Below are 14 crystals that contain zinc. For each one, the table gives effective electron mass, band gap and effective hole mass. The values come from PBE calculations in VASP.

| crystal | structure | electron mass (mₑ) | band gap (eV) | hole mass (mₑ) |
|---|---|---|---|---|
| Zn3CdSe2S2 | Fmm2 | 0.11 | 1.2 | 0.3 |
| MgZn5O6 | P31m | 0.19 | 1.1 | 0.6 |
| MgZn4Te4Se | Imm2 | 0.10 | 1.2 | 0.2 |
| ZnTl2SiS4 | C2/m | 0.41 | 0.8 | 0.7 |
| CaZn5O6 | P-4m2 | 0.20 | 1.0 | 1.7 |
| Zn2CdTe3 | P3m1 | 0.07 | 0.7 | 0.2 |
| Zn2Cd6Se5S3 | Cm | 0.09 | 0.7 | 0.3 |
| Mg9Zn2CdO12 | C2/m | 0.33 | 2.8 | 1.1 |
| Mg2Zn3Se5 | R3m | 0.12 | 1.5 | 0.3 |
| Zn3Te2Se | P6_3mc | 0.08 | 0.5 | 0.2 |
| VZn4AlO8 | P2/m | 0.85 | 0.6 | 0.7 |
| Zn5Cd5Se8S2 | Cm | 0.08 | 0.6 | 0.2 |
| Zn6PbS7 | R3m | 1.10 | 0.6 | 0.6 |
| Zn3CdSeS3 | Cm | 0.14 | 1.4 | 0.4 |

As a rule, a larger effective hole mass comes with a larger effective electron mass. The rule is not strict. Compare CaZn5O6 with Zn6PbS7. CaZn5O6 has the larger effective hole mass: 1.7 mₑ against 0.6 mₑ. Its effective electron mass is smaller, though: 0.20 mₑ against 1.10 mₑ. The effective electron mass ranges from 0.07 mₑ for Zn2CdTe3 to 1.10 mₑ for Zn6PbS7. Group the crystals. 7 of them contain selenium, with a mean effective electron mass of 0.10 mₑ. The others give a mean of 0.45 mₑ.